Below are volume per atom and shear modulus of 12 crystals of space group I4_1md, calculated with MACE-MPA-0 using MACE 0.3.16.

| crystal | volume per atom (Å³) | shear modulus (GPa) |
|---|---|---|
| MnMoB2 | 9.4 | 168.57 |
| VMoB2 | 9.7 | 194.47 |
| ReMoB2 | 10.2 | 158.45 |
| WMoB2 | 10.5 | 214.94 |
| TaMoSi2Ge2 | 14.8 | 128.07 |
| TiS | 14.8 | 80.24 |
| MoAs | 15.9 | 86.41 |
| WAs | 16.0 | 85.74 |
| TaAs | 17.5 | 130.33 |
| Ba2O3 | 19.6 | 16.77 |
| LaTiSi | 24.0 | 23.26 |
| Ba2Te3 | 40.3 | 12.17 |

- On the whole, shear modulus runs against volume per atom: where the volume per atom is larger, the shear modulus tends to be lower.
- Compare TaAs with TiS. TaAs has the larger volume per atom, 17.5 Å³ against 14.8 Å³, and still its shear modulus of 130.33 GPa is higher than the 80.24 GPa of TiS.
- For the 4 entries that contain boron, the mean shear modulus comes to 184.11 GPa, while the rest come to 70.37 GPa.